The table lists the outward shift of the neighbours and maximum shift of a host atom of 11 point defects in crystals that contain silicon. All values were calculated with Tersoff in LAMMPS 22 Jul 2025.

| crystal | crystal structure | defect | mean outward shift of neighbours (Å) | max. shift of a host atom (Å) |
|---|---|---|---|---|
| Si3Ge2 | Imm2 | Ge vacancy (next to 4 Ge), cell of 29 atoms | 0.10 | 0.1 |
| Si9C | I-4m2 | C vacancy, cell of 49 atoms | 0.42 | 0.4 |
| Si3Ge7 | R3m | Ge vacancy (site 5 of 7), cell of 39 atoms | 0.08 | 0.1 |
| Si7Ge | R3 | Si vacancy (site 3 of 3), cell of 31 atoms | -0.39 | 1.1 |
| Si3C | P3m1 | C-on-Si antisite (site 3 of 9), cell of 36 atoms | -0.35 | 0.5 |
| Si7Ge3 | Cm | Ge-on-Si antisite (site 7 of 7), cell of 30 atoms | 0.03 | 0.0 |
| SiO2 | C222_1 | O vacancy (site 1 of 3), cell of 35 atoms | -0.30 | 1.0 |
| Si5Ge2 | R3m | Ge vacancy (site 2 of 4), cell of 41 atoms | -0.66 | 2.6 |
| SiGe2 | Pmn2_1 | Si-on-Ge antisite (next to 4 Ge), cell of 24 atoms | -0.03 | 0.0 |
| SiGe4 | Imm2 | Ge vacancy (site 3 of 5), cell of 29 atoms | -0.50 | 1.2 |
| Si5Ge9 | R3m | Ge-on-Si antisite (site 2 of 5), cell of 42 atoms | 0.03 | 0.0 |

There is a trend in the table. Crystals with a larger outward shift of the neighbours tend to have a smaller maximum shift of a host atom. An exception is the C vacancy in Si9C. Its outward shift of the neighbours is larger than that of the Si-on-Ge antisite in SiGe2, at 0.42 Å against -0.03 Å. Its maximum shift of a host atom is larger, though, at 0.4 Å against 0.0 Å. The same happens with the Ge vacancy in Si3Ge2 and the Ge-on-Si antisite in Si7Ge3. The Ge vacancy in Si3Ge2 has a larger outward shift of the neighbours than the Ge-on-Si antisite in Si7Ge3, 0.10 Å compared with 0.03 Å. Its maximum shift of a host atom is larger, though: 0.1 Å compared with 0.0 Å. Of all the crystals, the C vacancy in Si9C has the largest outward shift of the neighbours (0.42 Å). The Ge vacancy in Si5Ge2 has the smallest outward shift of the neighbours (-0.66 Å).